**Maximum zone-centre phonon frequency without LO shift, minimum direct gap and mean nearest-neighbour distance computed for crystals of space group P-6m2**

The maximum zone-centre phonon frequency without LO shift, minimum direct gap and mean nearest-neighbour distance given here for 10 crystals of space group P-6m2 are results of r2SCAN+rVV10 calculations carried out with the unnamed code. The mean atomic mass column follows directly from the formula, not from the calculations.

| crystal | max. phonon at Γ, no LO shift (cm⁻¹) | minimum direct gap (eV) | mean nearest-neighbour distance (Å) | mean atomic mass (u) |
|---|---|---|---|---|
| BN | 1375.19 | 5.056 | 1.444 | 12.41 |
| ScAlIn2O6 | 764.59 | 3.128 | 1.996 | 39.76 |
| WMoS4 | 472.02 | 1.585 | 2.405 | 68.01 |
| MoSe2 | 355.21 | 1.510 | 2.527 | 84.63 |
| WMoO4 | 749.47 | 1.461 | 2.029 | 57.30 |
| WMoSe4 | 354.32 | 1.358 | 2.529 | 99.28 |
| GaInSeS | 325.69 | 1.155 | 2.494 | 73.89 |
| MoTe2 | 293.51 | 1.105 | 2.720 | 117.05 |
| WMoTe4 | 291.59 | 0.978 | 2.722 | 131.70 |
| InTe | 206.25 | 0.750 | 2.812 | 121.21 |

Among the crystals listed, the minimum direct gap is largest for BN at 5.056 eV and smallest for InTe at 0.750 eV. A tendency is seen for the minimum direct gap to be larger in crystals whose maximum zone-centre phonon frequency without LO shift is higher. An exception is WMoO4: its maximum zone-centre phonon frequency without LO shift is higher than that of WMoS4 (749.47 cm⁻¹ against 472.02 cm⁻¹), yet its minimum direct gap is smaller (1.461 eV against 1.585 eV). The mean minimum direct gap is 0.944 eV for the 3 crystals that contain tellurium and 2.179 eV for all others in the table.